Crystals that contain nickel compared by density and transverse speed of sound

Using LAMMPS and EAM, the density and transverse speed of sound were calculated for 7 crystals that contain nickel, as listed in the table below.

```
crystal	density (g/cm³)	transverse speed of sound (km/s)
Fe2Ni4PdPt (Pmmm)	11.28	2.20
CoNi2Pt2 (Imm2)	15.18	1.90
Ti4CoNiCu2 (P4mm)	6.23	2.40
Fe4Co3Ni (I4/mmm)	8.35	2.71
CoNi2PdPt (Pc)	12.64	2.13
Co3Ni3Pt2 (C2/m)	13.20	2.18
Fe2CoNi (P4/mmm)	8.31	2.34
```

The transverse speed of sound ranges from 1.90 km/s for CoNi2Pt2 up to 2.71 km/s for Fe4Co3Ni. Crystals with a higher density mostly have a lower transverse speed of sound. Fe4Co3Ni does not fit this tendency. Its density is higher than that of Ti4CoNiCu2 (8.35 g/cm³ against 6.23 g/cm³), yet its transverse speed of sound is higher (2.71 km/s against 2.40 km/s). Splitting the table helps here: 4 crystals contain platinum, with a mean transverse speed of sound of 2.10 km/s, against 2.48 km/s for the others.